# Calculated minimum optical phonon frequency, bulk modulus and shear modulus of crystals of space group Imm2 that contain sulfur

For 11 crystals of space group Imm2 that contain sulfur, I calculated the minimum optical phonon frequency, bulk modulus and shear modulus with PET-OMat-S+D3(BJ) in UPET. The results are in the table below.

\begin{tabular}{lrrr}
\hline
crystal & min. optical phonon at Γ (cm⁻¹) & bulk modulus (GPa) & shear modulus (GPa) \\
\hline
CsInP2S6 & 24.20 & 13 & 8.3 \\
Cd2HgTe2S & 16.93 & 44 & 12.2 \\
Mg5TeSeS3 & 40.74 & 52 & 15.2 \\
ZnHg4Se3S2 & 12.57 & 52 & 15.2 \\
Cd5TeSeS3 & 25.64 & 52 & 14.7 \\
W2TeS3 & 20.62 & 53 & 35.1 \\
VReMo2S8 & 29.65 & 56 & 37.9 \\
Zn2HgSe2S & 30.57 & 60 & 22.2 \\
WMo3S8 & 26.28 & 60 & 37.0 \\
Zn5Te2SeS2 & 41.71 & 60 & 26.4 \\
Zn2BeSe2S & 64.57 & 73 & 35.2 \\
\hline
\end{tabular}

- The minimum optical phonon frequency ranges from 12.57 cm⁻¹ for ZnHg4Se3S2 to 64.57 cm⁻¹ for Zn2BeSe2S.
- There is a general tendency for the bulk modulus to be higher where the minimum optical phonon frequency is higher.
- An exception can be seen in CsInP2S6, whose minimum optical phonon frequency (24.20 cm⁻¹) is higher than that of ZnHg4Se3S2 (12.57 cm⁻¹), while its bulk modulus (13 GPa) is lower than that of ZnHg4Se3S2 (52 GPa).